Results for crystals of the CsCl type: Fermi velocity and density of states near the Fermi level

Below are calculated values of the Fermi velocity and density of states near the Fermi level for 17 crystals of the CsCl type. The method is PBE, and the program is Elk. The crystal structures had been relaxed with PBEsol before these calculations. The mean atomic mass follows directly from the formula. No calculation is needed for it.

| crystal | mean Fermi velocity (×10⁵ m/s) | DOS within 0.2 eV of the Fermi level (states/eV per atom) | mean atomic mass (u) |
|---|---|---|---|
| FeNi | 2.472 | 1.523 | 57 |
| LiSc | 2.476 | 1.426 | 26 |
| GdMn | 3.336 | 1.153 | 106 |
| MnNi | 3.467 | 0.763 | 57 |
| LaHg | 3.566 | 1.363 | 170 |
| TiTa | 3.824 | 1.962 | 114 |
| TiPt | 4.008 | 1.380 | 121 |
| ScAg | 4.439 | 0.839 | 76 |
| GaRu | 4.811 | 0.887 | 85 |
| ScCu | 4.969 | 0.661 | 54 |
| YCu | 5.868 | 0.582 | 76 |
| MnAu | 6.212 | 0.606 | 126 |
| TlBi | 10.829 | 0.595 | 207 |
| LiHg | 12.214 | 0.292 | 104 |
| ZnCu | 13.514 | 0.244 | 64 |
| ZnAg | 14.156 | 0.240 | 87 |
| ZnAu | 15.261 | 0.233 | 131 |

The Fermi velocity ranges from 2.472 ×10⁵ m/s for FeNi to 15.261 ×10⁵ m/s for ZnAu. As a tendency, the Fermi velocity is lower in crystals whose density of states near the Fermi level is higher. This does not hold for every pair. Compare TiTa with GdMn. The density of states near the Fermi level is higher for TiTa (1.962 states/eV per atom) than for GdMn (1.153 states/eV per atom). Still, the Fermi velocity of TiTa is higher, at 3.824 ×10⁵ m/s against 3.336 ×10⁵ m/s. If only the 3 crystals that contain zinc are counted, the mean Fermi velocity is 14.310 ×10⁵ m/s. The other crystals give a mean of 5.178 ×10⁵ m/s.